## Data on gap between filled and empty levels and maximum atomic spin moment for point defects in crystals that contain lithium

Calculations with RPBE in GPAW supplied the gap between filled and empty levels and maximum atomic spin moment shown here for 6 point defects in crystals that contain lithium. Before the calculations, each structure was relaxed with PBE.

```json
[
  {"crystal": "Li4TiO4", "crystal structure": "Cmcm", "defect": "Sb-doped, cell of 36 atoms", "gap between filled and empty levels (eV)": 0.457, "max. spin moment of an atom (μB)": 0.15},
  {"crystal": "LiPSe2", "crystal structure": "Cc", "defect": "As-doped, +2.4% biaxial strain in the (100) plane, cell of 32 atoms", "gap between filled and empty levels (eV)": 0.000, "max. spin moment of an atom (μB)": 0.16},
  {"crystal": "Li2ICl", "crystal structure": "R-3m", "defect": "I vacancy, cell of 27 atoms", "gap between filled and empty levels (eV)": 1.177, "max. spin moment of an atom (μB)": 0.01},
  {"crystal": "Li16Nb2N8O", "crystal structure": "R-3", "defect": "S-doped, cell of 27 atoms", "gap between filled and empty levels (eV)": 0.398, "max. spin moment of an atom (μB)": 0.27},
  {"crystal": "Li2TaNbO6", "crystal structure": "R3", "defect": "Ta vacancy, cell of 39 atoms", "gap between filled and empty levels (eV)": 0.000, "max. spin moment of an atom (μB)": 0.61},
  {"crystal": "Li2ZrTeO6", "crystal structure": "R3", "defect": "Zr vacancy, cell of 39 atoms", "gap between filled and empty levels (eV)": 0.000, "max. spin moment of an atom (μB)": 0.37}
]
```

Sorting by maximum atomic spin moment shows a tendency: the larger the maximum atomic spin moment, the smaller the gap between filled and empty levels, with some departures. S-doped Li16Nb2N8O and As-doped LiPSe2 run against this tendency: S-doped Li16Nb2N8O has the larger maximum atomic spin moment of the two (0.27 μB against 0.16 μB), yet its gap between filled and empty levels is larger (0.398 eV against 0.000 eV).